Crystals of space group P1 that contain nitrogen: lattice parameter a, band gap and lattice parameter b

For 8 crystals of space group P1 that contain nitrogen, the lattice parameter a, band gap and lattice parameter b were calculated in Quantum ESPRESSO at the PBE level and are listed in the table. Whether all of these crystals can actually be made is not settled by calculations like these. Some exist only on paper.

```
crystal,a (Å),band gap (eV),b (Å)
ZrZn4Si2GeN8,5.2126,2.4,5.5080
HfZn4Si2GeN8,5.2127,2.4,5.5046
TiSi2GeN4O2,5.1236,2.6,5.4586
SiGe3N4O2,5.1058,3.1,5.4767
ZrSi2GeN4O2,5.1684,3.2,5.6143
MgZn3Si4N8,5.0637,3.3,5.2887
HfSi2GeN4O2,5.1870,3.7,5.5338
Si3GeN4O2,4.9629,4.1,5.3331
```

The lattice parameter b mostly follows the lattice parameter a. A crystal whose lattice parameter a is larger usually also has a larger lattice parameter b. Compare HfZn4Si2GeN8 and ZrSi2GeN4O2: the lattice parameter a of HfZn4Si2GeN8 is larger (5.2127 Å against 5.1684 Å), while its lattice parameter b of 5.5046 Å is smaller than the 5.6143 Å of ZrSi2GeN4O2.